# Crystals that contain iridium compared by volume per atom and net spin moment per atom

The following values of the volume per atom and net spin moment per atom refer to 10 crystals that contain iridium and were obtained from PBE calculations performed with VASP.

| crystal | volume per atom (Å³) | net moment per atom (μB) |
|---|---|---|
| In7FeIr2 (Fmm2) | 21.57 | 0.215 |
| Y2MnAl9Ir2 (Cmcm) | 16.84 | 0.173 |
| V4Ir7Ge6 (Im-3m) | 15.33 | 0.454 |
| TiV2Ir5 (Ibam) | 14.39 | 0.000 |
| Ni2Ir (I4/mcm) | 13.53 | 0.320 |
| CoIr (C2/m) | 12.81 | 0.843 |
| V3Fe2Ir (Pmma) | 12.51 | 0.000 |
| Sc3Fe4IrC2 (P4/mbm) | 12.40 | 0.122 |
| Zn6Co2Ir9B5 (Pmm2) | 12.40 | 0.016 |
| HfIrMo2O8 (C2/m) | 11.74 | 0.241 |

For this set of crystals, knowing the volume per atom gives little indication of the net spin moment per atom. PBE usually gives volumes slightly larger than measured ones, and hence densities that are slightly too low.